The 10 films with (110) faces below are listed with their work function, surface energy and mean nearest-neighbour distance, computed by PBEsol in VASP 6.6.1.

| crystal | crystal structure | film | work function (eV) | surface energy (J/m²) | mean nearest-neighbour distance (Å) |
|---|---|---|---|---|---|
| RuSi(110) | CsCl type | 6.2 Å | 5.01 | 1.99 | 2.484 |
| FeRh(110) | CsCl type | 10.5 Å | 4.94 | 2.23 | 2.532 |
| Co5Pd(110) | P4/mmm | 5.4 Å | 4.90 | 2.59 | 2.402 |
| Al2CuRu(110) | P4/mmm | 4.3 Å | 4.78 | 1.92 | 2.542 |
| Fe2CoPd(110) | P4/mmm | 3.8 Å | 4.74 | 2.30 | 2.372 |
| TiAlCoRh(110) | P4mm | 4.2 Å | 4.64 | 1.99 | 2.415 |
| AlPt(110) | P2_13 | 10.3 Å | 4.63 | 1.98 | 2.529 |
| ZnAlPd(110) | half-Heusler | 4.1 Å | 4.34 | 1.20 | 2.477 |
| Al5NiAg2(110) | Pmm2 | 9.3 Å | 4.27 | 0.79 | 2.571 |
| Lu2MgGa(110) | Heusler | 7.5 Å | 3.91 | 1.11 | 3.007 |

The mean nearest-neighbour distance is largest for Lu2MgGa(110) and smallest for Fe2CoPd(110), at 3.007 Å and 2.372 Å respectively. A larger mean nearest-neighbour distance mostly goes with a lower surface energy in these crystals.

The trend does not hold for FeRh(110) relative to ZnAlPd(110): mean nearest-neighbour distance 2.532 Å against 2.477 Å, surface energy 2.23 J/m² against 1.20 J/m². The crystal with the larger mean nearest-neighbour distance thus has the higher surface energy. RuSi(110) and ZnAlPd(110) have almost the same mean nearest-neighbour distance (2.484 Å and 2.477 Å) but clearly different surface energy (1.99 J/m² and 1.20 J/m²).